### Table of formation energy, maximum atomic spin moment and density for crystals that contain oxygen

Here you find 7 crystals that contain oxygen with their formation energy, maximum atomic spin moment and density, each calculated with r2SCAN in the unnamed code.

```
crystal    structure  formation energy (eV/atom)  max. spin moment of an atom (μB)  density (g/cm³)
TiVO4          I-4m2                      −2.925                               0.8              4.1
Ba2AlRuO6      Fm-3m                      −2.528                               1.7              6.7
DyAgO2      I4_1/amd                      −2.281                               4.9              8.7
Ca2GaOsO6      Fm-3m                      −2.208                               1.3              6.3
LaMnBiO       P4/nmm                      −1.895                               4.2              7.7
Cr2NiO3        P-3m1                      −1.418                               3.0              6.0
GaCu4AsO8      I-4m2                      −1.079                               0.7              5.7
```

Of all entries, GaCu4AsO8 shows the highest formation energy (−1.079 eV/atom) and TiVO4 the lowest (−2.925 eV/atom). This set of crystals shows no clear link between formation energy and density.